The following maximum atomic spin moment and formation energy values were obtained from VASP calculations with PBEsol. The set comprised 17 crystals of space group R-3. Unlike the other columns, the mean atomic mass came directly from the composition.

| crystal | max. spin moment of an atom (μB) | mean atomic mass (u) | formation energy (eV/atom) |
|---|---|---|---|
| La2FeBiO6 | 3.859 | 63.86 | −2.322 |
| FeCo3S8 | 0.655 | 40.76 | −0.564 |
| Li8VO6 | 0.958 | 13.50 | −2.054 |
| MnMo6Se8 | 4.120 | 84.16 | −0.485 |
| La2MgMnO6 | 2.644 | 45.31 | −2.995 |
| Cr3FeS8 | 2.176 | 39.03 | −0.580 |
| TiCrO3 | 2.391 | 29.57 | −2.508 |
| La2AlFeO6 | 0.879 | 45.66 | −2.937 |
| Li8CrO6 | 1.946 | 13.57 | −1.949 |
| Ba2LaRuO6 | 1.952 | 61.06 | −2.474 |
| Y2AlNiO6 | 0.740 | 35.95 | −2.804 |
| NaSc2FeO6 | 2.296 | 26.47 | −2.391 |
| BaLa2FeO6 | 1.761 | 56.70 | −2.579 |
| Ba2CuB6O12 | 0.667 | 28.34 | −2.454 |
| CaY2CrO6 | 1.910 | 36.59 | −2.979 |
| CuMoF6 | 1.115 | 34.19 | −2.135 |
| Ca2LaRuO6 | 1.961 | 41.61 | −2.469 |

The formation energy ranged from −2.995 eV/atom for La2MgMnO6 to −0.485 eV/atom for MnMo6Se8. Sorting the entries by mean atomic mass did not bring any order into the formation energy. The 13 crystals that contain oxygen had a mean formation energy of −2.532 eV/atom, the others one of −0.941 eV/atom.